For 6 sheets that contain arsenic, the table gives the minimum direct gap, mean nearest-neighbour distance and ionisation energy as calculated with r2SCAN+D3(BJ) using the unnamed code.

| crystal | form | minimum direct gap (eV) | mean nearest-neighbour distance (Å) | ionisation energy (eV) |
|---|---|---|---|---|
| As2Te2S | parallel, Te over Te | 1.0 | 2.75 | 4.9 |
| As2Te3 | single layer | 0.9 | 2.69 | 4.8 |
| As2Se3 | 2 layers | 2.0 | 2.40 | 5.6 |
| GeAsSe | single layer | 2.3 | 2.39 | 5.9 |
| Ge3As2P | single layer | 2.0 | 2.39 | 5.7 |
| AsSe2 | single layer | 2.2 | 2.37 | 5.5 |

A larger mean nearest-neighbour distance mostly goes with a smaller minimum direct gap. Compared with As2Te3, As2Te2S has the larger mean nearest-neighbour distance (2.75 Å against 2.69 Å) and still the larger minimum direct gap (1.0 eV against 0.9 eV). At 2.75 Å, the mean nearest-neighbour distance of As2Te2S is the largest in the table. That of AsSe2, at 2.37 Å, is the smallest.